Density and mean nearest-neighbour distance of crystals that contain lead

The table below lists the density and mean nearest-neighbour distance of 12 crystals that contain lead, calculated with PET-MAD-S 1.6 in UPET. You can get the mean atomic mass from the formula alone, without any calculation of the crystal.

```
crystal    structure  density (g/cm³)  mean nearest-neighbour distance (Å)  mean atomic mass (u)
Ba2TiPbO6     P4/mmm              7.3                                2.190                    63
NbInPb2O6     P4/mmm              8.6                                2.155                    72
Re2PbO6         R-3m              9.7                                1.975                    75
Ni3SnPbS2       R-3m              7.8                                2.346                    81
Si5Pb3            Cm              6.1                                2.527                    95
GePbC          P-3m1              8.0                                2.084                    97
AuPbO2      P6_3/mmc             10.0                                2.101                   109
CdPb2SeS2       P3m1              7.3                                2.887                   112
PbIF          P4/nmm              7.2                                2.836                   118
Pb6SeS5         P2/m              7.5                                2.994                   124
ZnPb3Se4        R-3m              7.8                                2.945                   125
CdPbTe2       Pmn2_1              7.3                                3.043                   144
```

Among these crystals, Re2PbO6 has the smallest mean nearest-neighbour distance (1.975 Å) and CdPbTe2 the largest (3.043 Å). There is a clear tendency in the table. Crystals whose mean atomic mass is higher usually have a mean nearest-neighbour distance that is larger. Ba2TiPbO6 and GePbC break the rule: GePbC has a higher mean atomic mass (97 u against 63 u) and still a smaller mean nearest-neighbour distance (2.084 Å against 2.190 Å). Take one more pair, AuPbO2 and Ni3SnPbS2. The mean atomic mass is 109 u for AuPbO2 and 81 u for Ni3SnPbS2, so AuPbO2 has the higher mean atomic mass. Still, the mean nearest-neighbour distance of AuPbO2 (2.101 Å) is smaller than that of Ni3SnPbS2 (2.346 Å).